**Calculated electron–phonon coupling constant, maximum zone-centre phonon frequency without LO shift and c-axis phonon-limited resistivity at 300 K for crystals of space group P-3m1**

Using the unnamed code at the PBEsol level, we computed the electron–phonon coupling constant, maximum zone-centre phonon frequency without LO shift and c-axis phonon-limited resistivity at 300 K of 8 crystals of space group P-3m1. The table collects these results.

```
crystal  electron–phonon coupling λ  max. phonon at Γ, no LO shift (cm⁻¹)  c-axis phonon-limited resistivity at 300 K (μΩ cm)
Ru3Si2                         0.84                                   375                                                30.4
Zr3C2                          0.39                                   575                                                63.3
CuAgSn2                        0.39                                   203                                                11.1
TaNb2C3                        0.77                                   664                                                19.1
Hf2PC                          1.18                                   538                                                96.2
NiAgSn2                        0.32                                   217                                                17.5
Al3Pd2                         0.19                                   338                                                 7.8
TaW2                           0.19                                   193                                                 3.9
```

Of the crystals in the table, TaNb2C3 has the highest maximum zone-centre phonon frequency without LO shift, 664 cm⁻¹, and TaW2 has the lowest, 193 cm⁻¹. Compare the maximum zone-centre phonon frequency without LO shift with the c-axis phonon-limited resistivity at 300 K: where one is higher, the other is usually higher too. TaNb2C3 and Hf2PC go against this. The maximum zone-centre phonon frequency without LO shift is higher for TaNb2C3 (664 cm⁻¹) than for Hf2PC (538 cm⁻¹), whereas the c-axis phonon-limited resistivity at 300 K of TaNb2C3, 19.1 μΩ cm, is lower than that of Hf2PC, 96.2 μΩ cm. The 3 crystals that contain carbon have a mean maximum zone-centre phonon frequency without LO shift of 592 cm⁻¹, the others one of 265 cm⁻¹.